We calculated the outward shift of the neighbours, maximum shift of a host atom and defect formation energy for 15 point defects in crystals that contain gallium and collected the results in the table below. The method was SevenNet-0+D3(BJ), and the program was SevenNet.

\begin{tabular}{lrrrrr}
\hline
crystal & crystal structure & defect & mean outward shift of neighbours (Å) & max. shift of a host atom (Å) & defect formation energy (eV) \\
\hline
GaIn2N3 & P3m1 & Ga vacancy (site 1 of 2), cell of 35 atoms & 0.410 & 0.510 & 6.67 \\
Ga2In2TeSe3 & R3m & Te-on-Se antisite (site 3 of 3), cell of 32 atoms & 0.085 & 0.093 & 0.39 \\
InGaZnO4 & R3m & Zn-on-Ga antisite, cell of 28 atoms & 0.077 & 0.108 & 2.07 \\
Al3Ga2As5 & R3m & As-on-Ga antisite (site 2 of 2), cell of 30 atoms & 0.050 & 0.052 & 1.41 \\
Ga2In2SeS3 & P3m1 & In vacancy (next to 1 Ga and 3 Se), cell of 31 atoms & 0.021 & 1.335 & 2.40 \\
Ga4SeS3 & Imm2 & S-on-Se antisite, cell of 32 atoms & -0.021 & 0.028 & -0.30 \\
AlGa5As4P2 & Pm & P-on-As antisite (site 3 of 4), cell of 24 atoms & -0.065 & 0.074 & -0.23 \\
AlGaIn2AsP3 & Amm2 & P-on-As antisite, cell of 32 atoms & -0.067 & 0.072 & -0.12 \\
Zn2AlGa3O8 & R-3m & Al-on-Zn antisite, cell of 28 atoms & -0.136 & 0.151 & -1.91 \\
Al2GaBN4 & Aem2 & B-on-Al antisite (site 1 of 2), cell of 32 atoms & -0.192 & 0.226 & 2.33 \\
Al2GaSb3 & P3m1 & Al vacancy (site 1 of 2), cell of 23 atoms & -0.280 & 0.365 & 1.14 \\
AlGa2In2As5 & R3m & Ga vacancy (site 2 of 2), cell of 29 atoms & -0.306 & 0.559 & 2.01 \\
Ga3AsN2 & Cmc2\_1 & As vacancy, cell of 35 atoms & -0.356 & 0.723 & 1.53 \\
Al5Ga3Sb4P4 & R3m & Ga vacancy (site 2 of 3), cell of 47 atoms & -0.361 & 0.385 & 0.91 \\
AlGaInAs3 & Imm2 & As vacancy (next to 2 Al and 2 In), cell of 29 atoms & -0.456 & 0.658 & 2.19 \\
\hline
\end{tabular}

As a rule, a larger maximum shift of a host atom went along with a higher defect formation energy in this table. The rule was a tendency, and it had exceptions. Not all crystals followed this. Compared with the As-on-Ga antisite in Al3Ga2As5, the Al-on-Zn antisite in Zn2AlGa3O8 had a larger maximum shift of a host atom, 0.151 Å against 0.052 Å, and still a lower defect formation energy, -1.91 eV against 1.41 eV. Likewise, the As vacancy in Ga3AsN2 had a larger maximum shift of a host atom than the B-on-Al antisite in Al2GaBN4 (0.723 Å versus 0.226 Å). Its defect formation energy, however, was lower: we obtained 1.53 eV for the As vacancy in Ga3AsN2 and 2.33 eV for the B-on-Al antisite in Al2GaBN4. It was also useful to average by group. For the 3 crystals that contain nitrogen, the mean defect formation energy came to 3.51 eV, compared with 0.83 eV for the remaining crystals. The defect formation energy was highest for the Ga vacancy in GaIn2N3 at 6.67 eV and lowest for the Al-on-Zn antisite in Zn2AlGa3O8 at -1.91 eV. The defects we considered were neutral. Their energies referred to atoms exchanged with the pure elements.